Point defects in crystals that contain magnesium: outward shift of the neighbours and defect formation energy

The 11 point defects in crystals that contain magnesium in the following table are characterised by their outward shift of the neighbours and defect formation energy, each value being the result of a calculation with PBE in VASP 6.6.1.

| crystal | crystal structure | defect | mean outward shift of neighbours (Å) | defect formation energy (eV) |
|---|---|---|---|---|
| Mg2CdPI2Cl | P4/mmm | Cd-on-P antisite, cell of 28 atoms | 0.36 | 1.34 |
| Mg6ZnCdO8 | P4/mmm | Mg vacancy (site 1 of 3), cell of 31 atoms | 0.16 | 6.97 |
| Mg3Zn5O8 | Imm2 | Zn-on-Mg antisite (site 2 of 3), cell of 32 atoms | 0.02 | 2.47 |
| MgF2 | P4_2/mnm | F vacancy, cell of 23 atoms | 0.01 | 6.79 |
| MgZn4O5 | Cm | Mg-on-Zn antisite (site 1 of 4), cell of 30 atoms | −0.02 | −2.45 |
| CaMg2As2 | P-3m1 | As vacancy, cell of 29 atoms | −0.03 | 3.64 |
| Mg4ZnS5 | C2/m | S vacancy (next to 6 Mg), cell of 29 atoms | −0.06 | 4.01 |
| MgCd4Se5 | R3m | Mg-on-Cd antisite (site 3 of 4), cell of 30 atoms | −0.07 | −1.25 |
| MgZnSe2 | P3m1 | Mg vacancy (site 3 of 3), cell of 35 atoms | −0.10 | 4.88 |
| Mg2GaIr4Sb | R-3m | Ir vacancy (8-fold site), cell of 31 atoms | −0.13 | −0.05 |
| Mg2Cd3Te5 | R3m | Te vacancy (site 2 of 5), cell of 29 atoms | −0.22 | 3.15 |

In this table the defect formation energy does not follow the outward shift of the neighbours in any evident manner.